Below are the maximum zone-centre phonon frequency without LO shift, minimum optical phonon frequency, mean nearest-neighbour distance and effective electron mass for 9 crystals of three elements. I obtained every value from optB88-vdW calculations run in SIESTA.

\begin{tabular}{lrrrrr}
\hline
crystal & structure & max. phonon at Γ, no LO shift (cm⁻¹) & min. optical phonon at Γ (cm⁻¹) & mean nearest-neighbour distance (Å) & electron mass (mₑ) \\
\hline
Ag3AuCl4 & P-43m & 204.83 & -34.1 & 2.61 & 0.3 \\
CaZnO2 & I4\_1/amd & 498.76 & -142.1 & 2.12 & 0.3 \\
Sr2NF & R-3m & 435.80 & 111.8 & 2.62 & 0.3 \\
Na2CuCl3 & P-3m1 & 254.56 & 21.8 & 2.70 & 0.4 \\
Y2InN3 & P-3m1 & 552.11 & 92.9 & 2.41 & 0.4 \\
YAlO3 & cubic perovskite & 778.14 & -59.8 & 2.01 & 0.5 \\
LiScO2 & P6\_3/mmc & 936.22 & -138.2 & 1.87 & 0.6 \\
TaSbO5 & I4mm & 960.13 & -163.5 & 1.91 & 0.9 \\
TiC2O6 & C222 & 1211.30 & -115.3 & 1.44 & 2.0 \\
\hline
\end{tabular}

The 5 crystals that contain oxygen have a mean effective electron mass of 0.9 mₑ, while the others average 0.3 mₑ. I see a general tendency for a higher maximum zone-centre phonon frequency without LO shift to go with a larger effective electron mass. The trend fails for CaZnO2 and Na2CuCl3. CaZnO2 leads in maximum zone-centre phonon frequency without LO shift, 498.76 cm⁻¹ to 254.56 cm⁻¹, and yet its effective electron mass of 0.3 mₑ is smaller than the 0.4 mₑ of Na2CuCl3.

I have written imaginary phonon frequencies as negative numbers in this table, so any negative value marks a structure that is not stable in this form.